Calculated density, volume per atom and minimum direct gap of crystals that contain oxygen

For this entry we calculated the density, volume per atom and minimum direct gap of 14 crystals that contain oxygen, using LDA as implemented in SIESTA. We list the mean atomic mass for reference only, since it comes from the formula and not from the calculations.

\begin{tabular}{lrrrrr}
\hline
crystal & structure & density (g/cm³) & mean atomic mass (u) & volume per atom (Å³) & minimum direct gap (eV) \\
\hline
Sr2ZrSnO6 & P4/mmm & 5.920 & 48 & 13.5 & 2.9 \\
WO3 & P-42\_1m & 7.068 & 58 & 13.6 & 0.8 \\
MgSnO3 & cubic perovskite & 5.017 & 38 & 12.6 & 2.0 \\
ZrSiO4 & R-3m & 5.489 & 31 & 9.2 & 1.4 \\
ZrSn3O6 & P4/mmm & 6.673 & 54 & 13.5 & 1.7 \\
Na6Cr2BrClO8 & P4mm & 2.946 & 27 & 15.2 & 2.8 \\
PbZrO3 & Amm2 & 8.133 & 69 & 14.1 & 2.7 \\
ZrHfO4 & Pban & 8.633 & 56 & 10.7 & 4.2 \\
Sr2AlSbO6 & Fm-3m & 6.059 & 42 & 11.5 & 2.0 \\
Al3GaO6 & R-3 & 4.496 & 25 & 9.1 & 5.0 \\
TiSiN2O & Cc & 2.887 & 24 & 13.8 & 2.5 \\
Nb2O5 & Pmmn & 4.629 & 38 & 13.6 & 2.5 \\
ScCrO3 & R3c & 4.836 & 29 & 10.0 & 1.3 \\
NaNbO3 & P4mm & 4.496 & 33 & 12.1 & 2.5 \\
\hline
\end{tabular}

Of all the entries, Na6Cr2BrClO8 has the largest volume per atom, at 15.2 Å³, and Al3GaO6 has the smallest, at 9.1 Å³. Plotting the mean atomic mass against the volume per atom for this set gives no clear pattern.

As a rule, LDA underestimates volumes slightly, so the densities it gives are slightly too high.